Table of work function and mean nearest-neighbour distance for films with (110) faces that contain nitrogen

The table lists the work function and mean nearest-neighbour distance of 11 films with (110) faces that contain nitrogen. All values were calculated with PBEsol in the unnamed plane-wave code.

```
crystal	crystal structure	film	work function (eV)	mean nearest-neighbour distance (Å)
ZrTi2N3(110)	I4/mmm	4.4 Å	2.53	2.089
Zr2AsN(110)	–	8 Å, As at the surface	3.59	2.340
Ta2V3CN4(110)	I4/mmm	8.4 Å	3.47	2.032
TaNbN2(110)	Cmc2_1	4.1 Å	3.07	2.071
Zr6AsP2N3(110)	–	8 Å, P at the surface	3.39	2.334
Al7As5N2(110)	–	14 Å, N at the surface	4.75	2.234
ZrHfN2(110)	P4/mmm	6.8 Å	2.31	2.201
Nb5CN4(110)	I4/m	19.7 Å	3.27	2.124
Zr2CN(110)	P4/mmm	4.6 Å	2.54	2.203
Ta2Nb3CN4(110)	I4/mmm	4.4 Å	3.41	2.160
Zr6AsC2N3(110)	–	8 Å, C at the surface	3.00	2.293
```

The mean nearest-neighbour distance is largest for Zr2AsN(110) (2.340 Å) and smallest for Ta2V3CN4(110) (2.032 Å). The mean nearest-neighbour distance and the work function show no clear relation in this table.